Table of density of states near the Fermi level, surface energy and work function: films that contain germanium

Listed here are the density of states near the Fermi level, surface energy and work function of 17 films that contain germanium, as obtained from PBEsol calculations run in VASP.

```
crystal           crystal structure    film  DOS within 0.2 eV of the Fermi level (states/eV per atom)  surface energy (J/m²)  work function (eV)
Ge3Sn4(001)                    C2/m  12.3 Å                                                      0.429                    0.4                 4.2
NiPdGe2(100)                 Pmn2_1   5.2 Å                                                      0.433                    1.4                 4.5
TiTaSi3Ge(100)                   C2   4.2 Å                                                      0.467                    1.7                 4.4
NiRuGe4(11-20)                 R-3m   6.1 Å                                                      0.503                    1.1                 4.6
GeSnPbC(11-20)                 P3m1   6.1 Å                                                      0.520                    0.1                 4.0
Si2GeC(11-20)                P6_3mc   5.1 Å                                                      0.520                    0.8                 5.0
HfTiSi2Ge2(100)                  C2   6.5 Å                                                      0.576                    1.8                 4.2
NiPtGe(100)                    Pmmn   5.6 Å                                                      0.580                    1.5                 5.0
Ge3C(11-20)                    P3m1   5.4 Å                                                      0.581                    0.7                 4.8
SrCo2Ge2(101)                I4/mmm  11.2 Å                                                      0.638                    1.4                 4.3
Ti2SiGe3(100)                    C2   6.4 Å                                                      0.667                    1.7                 4.3
Pt3Ge(010)                     C2/m   7.8 Å                                                      0.683                    2.0                 5.3
CoNiGe2(010)                 Pmn2_1  10.6 Å                                                      0.800                    2.4                 4.7
CoGe(010)                      C2/m   9.3 Å                                                      0.843                    1.8                 4.9
VGe2(0001)                   P6_222   4.4 Å                                                      0.948                    1.7                 4.4
Co2NiSiGe(11-20)               P3m1   3.8 Å                                                      1.042                    1.9                 4.8
Co4SiGe(010)                 P2_1/m   7.4 Å                                                      1.050                    2.4                 4.9
```

- The highest density of states near the Fermi level in the table belongs to Co4SiGe(010), at 1.050 states/eV per atom. The lowest belongs to Ge3Sn4(001), at 0.429 states/eV per atom.
- On the whole, a higher density of states near the Fermi level goes together with a higher surface energy in this table.
- The tendency does not hold for Ge3C(11-20) and TiTaSi3Ge(100). With 0.581 states/eV per atom against 0.467 states/eV per atom, Ge3C(11-20) has the higher density of states near the Fermi level, but with 0.7 J/m² against 1.7 J/m², its surface energy is lower.